Each row gives density, formation energy and volume per atom for one of 9 crystals of space group R3m. The values come from rev-vdW-DF2 calculations in VASP.

```
crystal     density (g/cm³)  formation energy (eV/atom)  volume per atom (Å³)
BAsN2                  3.86                     -0.0911                  12.2
HgPb3Te4               6.42                     -0.1138                  43.1
TiCdNiTe4              7.01                     -0.2641                  24.7
SnPbSeC                6.69                      0.5507                  25.9
Ge4SnTe2S3             5.24                     -0.2667                  24.1
CuPbTeS                7.21                     -0.1116                  24.8
Sn4Se7S                5.53                     -0.3690                  26.5
GeSb2Se4               5.77                     -0.2512                  26.0
Ga2PI                  4.38                     -0.2419                  28.2
```

Knowing the volume per atom of a crystal here says little about its formation energy. The volume per atom ranges from 12.2 Å³ for BAsN2 to 43.1 Å³ for HgPb3Te4.